Table of defect formation energy and maximum shift of a host atom for point defects in crystals that contain carbon

We calculated the defect formation energy and maximum shift of a host atom of 7 point defects in crystals that contain carbon with PET-OMAD-S, using UPET. The table collects the results.

| crystal | crystal structure | defect | defect formation energy (eV) | max. shift of a host atom (Å) |
|---|---|---|---|---|
| Si2GeC | R3m | C-on-Si antisite (3-fold site), cell of 28 atoms | 4.8 | 0.798 |
| Si3C | P3m1 | Si vacancy (site 1 of 9), cell of 35 atoms | 4.2 | 0.599 |
| HfNbCN | R3m | C-on-N antisite, cell of 28 atoms | 1.6 | 0.048 |
| Nb3AlC2 | P6_3/mmc | Nb-on-Al antisite, cell of 48 atoms | 1.1 | 0.077 |
| Re2C | P6_3/mmc | H interstitial, cell of 25 atoms | 0.7 | 0.028 |
| ZrTaC2 | Pmm2 | Ta-on-Zr antisite (site 1 of 3), cell of 24 atoms | 0.6 | 0.051 |
| HfTiCN | P4/mmm | N-on-C antisite, −1% biaxial strain in the (001) plane, cell of 32 atoms | −1.9 | 0.034 |

Crystals with a higher defect formation energy mostly have a larger maximum shift of a host atom too. The C-on-N antisite in HfNbCN and the Nb-on-Al antisite in Nb3AlC2 go against this. The C-on-N antisite in HfNbCN has the higher defect formation energy, 1.6 eV to 1.1 eV, while its maximum shift of a host atom of 0.048 Å is smaller than the 0.077 Å of the Nb-on-Al antisite in Nb3AlC2.